## Computed density and volume per atom of crystals that contain lithium

We calculated the density and volume per atom of 17 crystals that contain lithium with PBE. The calculations were run in VASP, and the results are collected in the table below. The mean atomic mass needs no calculation of this kind, since it is fixed by the formula of each crystal.

| crystal | structure | density (g/cm³) | mean atomic mass (u) | volume per atom (Å³) |
|---|---|---|---|---|
| LiH5 | Amm2 | 0.632 | 2.00 | 5.2 |
| LiH5 | P-6m2 | 0.667 | 2.00 | 5.0 |
| Li3H8 | P-3m1 | 0.548 | 2.63 | 8.0 |
| Li3H2 | P-62m | 0.722 | 4.57 | 10.5 |
| Li3H2 | P-6m2 | 0.765 | 4.57 | 9.9 |
| LiBe4 | P4/mmm | 0.961 | 8.60 | 14.9 |
| Li3Sc | P4/mmm | 1.277 | 16.44 | 21.4 |
| LiAl2 | P6/mmm | 1.884 | 20.30 | 17.9 |
| LiCl | I4mm | 2.059 | 21.20 | 17.1 |
| Li2ZnO2 | Cm | 3.253 | 22.25 | 11.4 |
| LiCl2 | P6/mmm | 1.819 | 25.95 | 23.7 |
| LiPS3 | Fm-3m | 2.317 | 26.82 | 19.2 |
| LiV | P6_3/mmc | 2.306 | 28.94 | 20.8 |
| Li3Ge2 | P-3m1 | 2.758 | 33.22 | 20.0 |
| Li2Sn | antifluorite | 3.172 | 44.20 | 23.1 |
| Li3Ta2O | P-3m1 | 8.108 | 66.45 | 13.6 |
| Li3YPdIr3 | R-3m | 10.835 | 99.10 | 15.2 |

The volume per atom ranges from 5.0 Å³ for LiH5 (P-6m2) to 23.7 Å³ for LiCl2. The volume per atom and the mean atomic mass tend to go together here. Where the volume per atom is larger, the mean atomic mass is mostly higher as well. Compare Li3Sc with Li3Ta2O: the volume per atom of Li3Sc is larger (21.4 Å³ against 13.6 Å³), while its mean atomic mass is lower (16.44 u against 66.45 u). This runs against the tendency. LiCl2 and Li3YPdIr3 likewise go against the tendency. Of the two, LiCl2 has the larger volume per atom (23.7 Å³, compared with 15.2 Å³ for Li3YPdIr3), and still its mean atomic mass of 25.95 u is lower than the 99.10 u of Li3YPdIr3. The 5 crystals that contain hydrogen have a mean volume per atom of 7.7 Å³. For the others the mean is 18.2 Å³.